Below are 7 crystals of space group Amm2 that contain arsenic. For each, lattice parameter c, band gap and mean nearest-neighbour distance were computed with PW91 in GPAW.

<table>
<tr><th>crystal</th><th>c (Å)</th><th>band gap (eV)</th><th>mean nearest-neighbour distance (Å)</th></tr>
<tr><td>GaIn3BiAs3</td><td>12.591</td><td>0.00</td><td>2.669</td></tr>
<tr><td>GaIn3SbAs3</td><td>12.377</td><td>0.00</td><td>2.643</td></tr>
<tr><td>In4As3P</td><td>12.211</td><td>0.00</td><td>2.625</td></tr>
<tr><td>AlIn3As3P</td><td>11.989</td><td>0.20</td><td>2.530</td></tr>
<tr><td>Al2In2As3P</td><td>11.775</td><td>0.68</td><td>2.495</td></tr>
<tr><td>Al4As3P</td><td>11.336</td><td>1.35</td><td>2.435</td></tr>
<tr><td>Al3InAs3P</td><td>11.553</td><td>1.36</td><td>2.453</td></tr>
</table>

At the top for lattice parameter c stands GaIn3BiAs3, with 12.591 Å. At the bottom stands Al4As3P, with 11.336 Å. Sorted by lattice parameter c, the crystals fall in exactly the same order as sorted by mean nearest-neighbour distance. Split the table. The 4 crystals that contain aluminium average 11.663 Å in lattice parameter c, the remaining ones 12.393 Å. With PW91, expect band gaps that are usually too small compared with measurement. Not every crystal here is known to be makeable. Calculations of this kind cannot tell, and some exist only on paper.